Listed here are the elastic constant C12 and Young's modulus of 17 crystals of space group P-3m1, as obtained from PBEsol calculations run in VASP 6.6.1.

\begin{tabular}{lrr}
\hline
crystal & C12 (GPa) & Young's modulus (GPa) \\
\hline
Ca3SeS2 & 29.63 & 96.2 \\
Cs2PdC2 & 18.11 & 34.8 \\
Ti3Cu2Mo & 132.19 & 112.4 \\
Y3Mg2Al & 30.23 & 77.0 \\
Sr3HfTi2O9 & 106.84 & 273.0 \\
SrAg2Se2 & 42.92 & 46.8 \\
PdRu & 196.91 & 252.7 \\
Hf2CN4 & 168.67 & 94.0 \\
Cd6SeS5 & 57.84 & 95.0 \\
SrMg2Sb2 & 26.08 & 66.3 \\
BaCd2As2 & 30.95 & 72.4 \\
BaMg2Sb2 & 23.31 & 63.5 \\
BaAg2S2 & 41.21 & 54.6 \\
CaMg2Sb2 & 29.68 & 67.8 \\
NaCrS2 & 42.70 & 96.5 \\
CaMg2As2 & 35.72 & 92.2 \\
TiAl & 75.59 & 158.2 \\
\hline
\end{tabular}

On the whole, a higher elastic constant C12 goes together with a higher Young's modulus in this table. Compare SrAg2Se2 with Ca3SeS2. The elastic constant C12 of SrAg2Se2 is higher (42.92 GPa against 29.63 GPa), while its Young's modulus is lower (46.8 GPa against 96.2 GPa), contrary to the tendency. The Young's modulus falls throughout the series CaMg2Sb2 67.8 GPa, SrMg2Sb2 66.3 GPa, BaMg2Sb2 63.5 GPa, in which one element is taken from one row further down the same group each time. The mean Young's modulus is 181.2 GPa for the 3 crystals that contain titanium and 86.4 GPa for all others.